For 7 crystals of space group R-3m that contain silicon, the mean nearest-neighbour distance and density given below were obtained from PW91 calculations performed in VASP. Mean atomic masses were determined from the formulas and are not computed results.

```
crystal   mean nearest-neighbour distance (Å)  mean atomic mass (u)  density (g/cm³)
Co3NiSi8                               2.3056                 38.35            4.914
SiGe                                   2.4201                 50.36            3.781
LaNi2Si                                2.5279                 71.10            6.692
LaCo2Si                                2.4826                 71.22            6.785
LaCu2Si                                2.5960                 73.52            6.485
LaPd2Si                                2.6964                 94.96            7.716
LaPt2Si                                2.6900                139.29           11.191
```

In most cases, the mean nearest-neighbour distance is larger where the mean atomic mass is higher. LaCo2Si and LaNi2Si depart from this tendency. LaCo2Si has the higher mean atomic mass (71.22 u against 71.10 u), yet its mean nearest-neighbour distance (2.4826 Å) is smaller than that of LaNi2Si (2.5279 Å). For LaNi2Si 2.5279 Å, LaPd2Si 2.6964 Å, LaPt2Si 2.6900 Å, which differ only in one element taken down a group, the mean nearest-neighbour distance rises at some steps and falls at others.